# Crystals that contain cadmium: calculated volume per atom and density

I ran PET-OMAD-S calculations in UPET 0.3.1 for 12 crystals that contain cadmium, and the table gives the volume per atom and density that came out of them. I did not calculate the mean atomic mass. It comes directly from the chemical formula.

| crystal | volume per atom (Å³) | density (g/cm³) | mean atomic mass (u) |
|---|---|---|---|
| Cd2SbCl (R3m) | 32.352 | 4.9 | 96 |
| CdPbTe2 (P4/mmm) | 30.319 | 7.9 | 144 |
| CdSnSbI (Pmmn) | 29.503 | 6.8 | 120 |
| CaCdAsCl (P-6m2) | 27.808 | 3.9 | 66 |
| Cd6TeSe2S3 (P31m) | 27.307 | 5.4 | 88 |
| Mg2Cd2TeSeS2 (Cmm2) | 26.767 | 4.2 | 68 |
| ZnCd3Se4 (Pm) | 26.615 | 5.6 | 90 |
| Cd3SeS2 (P3m1) | 25.841 | 5.1 | 80 |
| Zn3Cd3TeSe3S2 (P31m) | 24.913 | 5.3 | 80 |
| CdSiP2 (I-42d) | 20.921 | 4.0 | 51 |
| Ti4AlCdC2 (P-6m2) | 14.072 | 5.2 | 44 |
| Cd2Sb2O7 (Fd-3m) | 12.515 | 7.0 | 53 |

The largest volume per atom in the table belongs to Cd2SbCl, at 32.352 Å³, and the smallest to Cd2Sb2O7, at 12.515 Å³. A higher mean atomic mass usually goes with a larger volume per atom here. The tendency does not hold for ZnCd3Se4 and CaCdAsCl. The mean atomic mass of ZnCd3Se4 is 90 u and that of CaCdAsCl is 66 u, but the volume per atom of ZnCd3Se4, 26.615 Å³, is smaller than the 27.808 Å³ of CaCdAsCl.